GPAW was used with r2SCAN to calculate density and minimum direct gap. The calculations cover 14 crystals of three elements. The table below gives the results. The mean atomic mass is not a calculated result. It follows directly from the chemical formula.

| crystal | structure | density (g/cm³) | minimum direct gap (eV) | mean atomic mass (u) |
|---|---|---|---|---|
| InAgSe2 | I4/mcm | 6.6 | 0.32 | 95.2 |
| GeSnN2 | Ima2 | 6.5 | 1.77 | 54.8 |
| Cd2SeS | P-6m2 | 6.4 | 0.73 | 84.0 |
| YNbO4 | P2_1 | 5.7 | 3.64 | 41.0 |
| GaAlSb2 | Pmc2_1 | 4.9 | 0.84 | 85.1 |
| YAlO3 | Cm | 4.4 | 2.88 | 32.8 |
| Cu3AgCl4 | P-43m | 4.3 | 0.76 | 55.0 |
| LuVS4 | I4_1/amd | 4.2 | 0.91 | 59.0 |
| Al4Sb3P | Pmm2 | 3.9 | 1.02 | 63.0 |
| SiGeO4 | I-4 | 3.0 | 5.57 | 27.5 |
| RbNaS | P4/nmm | 2.8 | 3.04 | 46.8 |
| TiSiO4 | Pmc2_1 | 2.2 | 4.25 | 23.3 |
| SiCO4 | F-43m | 2.2 | 6.30 | 17.3 |
| LiAlH4 | I4_1/a | 1.2 | 4.57 | 6.3 |

The density ranges from 1.2 g/cm³ for LiAlH4 to 6.6 g/cm³ for InAgSe2. Crystals with a higher mean atomic mass mostly have a higher density as well. The tendency does not hold for every pair. For Al4Sb3P, the mean atomic mass is higher than for YNbO4 (63.0 u and 41.0 u), but the density is lower (3.9 g/cm³ and 5.7 g/cm³). Density is mean atomic mass over volume per atom. Al4Sb3P has the heavier atoms, so its lower density comes from its volume. Each atom of Al4Sb3P occupies 26.9 Å³ on average, and each atom of YNbO4 occupies 12.0 Å³.